For 13 crystals that contain indium, the elastic constant C13, Young's modulus and formation energy given here were calculated with PET-MAD-S 1.6+D3(BJ), using UPET.

```
crystal,structure,C13 (GPa),Young's modulus (GPa),formation energy (eV/atom)
Lu2ScInN4,R3m,88.16,315.01,-1.680
AlGaInP3,P3m1,39.38,104.80,-0.503
Al4GaInAs6,P3m1,32.12,93.67,-0.509
AlGa4InAs6,P3m1,29.52,93.40,-0.428
GaIn2SbP2,P3m1,34.78,75.08,-0.280
In5As2P3,R3m,37.98,71.44,-0.358
In8As5P3,R3m,37.07,67.83,-0.360
In4SbAsP2,P-4m2,47.44,66.74,-0.294
In3SbAsP,P3m1,33.65,62.72,-0.273
GaInS2,P3m1,13.04,51.05,-0.767
AlGa2InSe4,P3m1,11.49,49.49,-0.699
GaInSe2,P6_3mc,11.05,43.02,-0.653
InTe,P-6m2,11.83,35.75,-0.466
```

At 88.16 GPa, the elastic constant C13 of Lu2ScInN4 is the highest listed here. The lowest value, 11.05 GPa, is that of GaInSe2. Where the elastic constant C13 is higher, the Young's modulus is mostly higher as well.

Not every pair follows the pattern. For In4SbAsP2 and Al4GaInAs6, the elastic constants C13 are 47.44 GPa and 32.12 GPa, so In4SbAsP2 has the higher elastic constant C13, yet the Young's moduli are 66.74 GPa and 93.67 GPa, and the Young's modulus of In4SbAsP2 is the lower one. Averaged over the 7 crystals that contain gallium, the elastic constant C13 is 24.48 GPa, compared with 42.69 GPa for the rest.